Point defects in crystals that contain titanium: substitution energy and maximum gap near the Fermi level

This table covers 9 point defects in crystals that contain titanium. It gives their substitution energy and maximum gap near the Fermi level, calculated with PBEsol. The program was GPAW 26.7.0.

| crystal | crystal structure | defect | substitution energy (eV) | max. gap near the Fermi level (eV) |
|---|---|---|---|---|
| TiO2 | I4_1/amd | Al-doped, +2.4% biaxial strain in the (001) plane, cell of 24 atoms | 3.301 | 3.25 |
| ZrTi2Pb3O9 | Pm | Bi-doped, cell of 30 atoms | 1.260 | 2.24 |
| SrTiO3 | cubic perovskite | Nb-doped, cell of 35 atoms | 1.039 | 2.02 |
| TiGeO3 | – | Sb-doped, sheet, cell of 30 atoms | 0.899 | 1.63 |
| Ba2HfTiO6 | Amm2 | Ni-doped, cell of 40 atoms | 8.559 | 1.40 |
| TiSiC2 | R3m | Hf-doped, −1% biaxial strain in the (0001) plane, cell of 64 atoms | 0.386 | 1.16 |
| TiSi2C3 | P3m1 | Hf-doped, cell of 48 atoms | 0.457 | 1.08 |
| Ba2TiSnO6 | Amm2 | Bi-doped, cell of 40 atoms | 7.193 | 0.99 |
| TiNiSn | half-Heusler | Nb-doped, cell of 24 atoms | 0.906 | 0.52 |

The substitution energy ranges from 0.386 eV for Hf-doped TiSiC2 to 8.559 eV for Ni-doped Ba2HfTiO6. There is no clear link between the maximum gap near the Fermi level and the substitution energy in these data. For the 6 crystals that contain oxygen, the substitution energy averages 3.708 eV. The remaining crystals average 0.583 eV. All defects carry no charge. Energies are given for exchange of atoms with the pure elements.